## Crystals that contain nickel: densities of states near the Fermi level

The densities of states near the Fermi level given here for 9 crystals that contain nickel come from RPBE calculations in SIESTA 5.4.2. The structures used here are those relaxed with PBEsol. Mean atomic mass is derived from composition and is not a calculated result.

| crystal | DOS within 0.2 eV of the Fermi level (states/eV per atom) | mean atomic mass (u) |
|---|---|---|
| CoNi2Si6 (Immm) | 0.14 | 38.3 |
| NiGe (Pnma) | 0.30 | 65.7 |
| GaNi2As (Pmc2_1) | 0.35 | 65.5 |
| Ni3CuAg2Sn2 (Pm) | 0.49 | 86.6 |
| LaCoNiGe2 (I-4m2) | 0.64 | 80.4 |
| Y2NiRu3 (R-3m) | 0.71 | 90.0 |
| FeNi (WC type) | 0.79 | 57.3 |
| Ti2Ni3S2 (R-3m) | 0.91 | 48.0 |
| CoNiCu (P3m1) | 1.04 | 60.4 |

In this table, the mean atomic mass does not follow the density of states near the Fermi level in any clear way. The highest density of states near the Fermi level belongs to CoNiCu (1.04 states/eV per atom), the lowest density of states near the Fermi level to CoNi2Si6 (0.14 states/eV per atom).